**Data on band gap and ionisation energy for films with (010) faces**

Covered here: 13 films with (010) faces, each with its band gap and ionisation energy as calculated by HSE06@PBE in GPAW. Before the calculations, each structure was relaxed with PBEsol.

| crystal | crystal structure | film | band gap (eV) | ionisation energy (eV) |
|---|---|---|---|---|
| HfO2(010) | P2_12_12 | 10.3 Å | 3.9 | 5.451 |
| Ga2InP3(010) | Imm2 | 17.7 Å | 1.5 | 5.682 |
| Li4BrCl3(010) | C2/m | 9.1 Å | 5.9 | 7.306 |
| BaPCl(010) | Cc | 4.7 Å | 2.0 | 4.197 |
| SiSn(010) | Amm2 | 16.9 Å, H-capped | 1.3 | 4.768 |
| Al2Ga3AsP4(010) | Cm | 5.8 Å | 1.1 | 5.878 |
| SiO2(010) | Cc | 4.4 Å | 7.3 | 9.659 |
| SnSiO4(010) | Pc | 5.3 Å | 4.5 | 9.639 |
| Al2GaN3(010) | Imm2 | 4.7 Å | 2.7 | 6.235 |
| PbCO3(010) | Pnma | 7.7 Å | 5.1 | 7.940 |
| GeSnO4(010) | Cmmm | 9.8 Å | 2.4 | 8.494 |
| B4PN3(010) | Cm | 6.8 Å | 3.2 | 6.216 |
| TaAlO4(010) | Pbcn | 5.6 Å | 6.3 | 8.777 |

As a rule, though not always, the entries with a higher ionisation energy also show a larger band gap. For Al2Ga3AsP4(010) (ionisation energy 5.878 eV, band gap 1.1 eV) and BaPCl(010) (ionisation energy 4.197 eV, band gap 2.0 eV), the tendency fails: the higher ionisation energy belongs to Al2Ga3AsP4(010), yet its band gap is smaller.

Similar ionisation energy need not mean similar band gap: SiO2(010) (9.659 eV, 7.3 eV) and SnSiO4(010) (9.639 eV, 4.5 eV) show this. At 7.3 eV, the band gap of SiO2(010) is the largest listed. Al2Ga3AsP4(010) sits at the other end with 1.1 eV.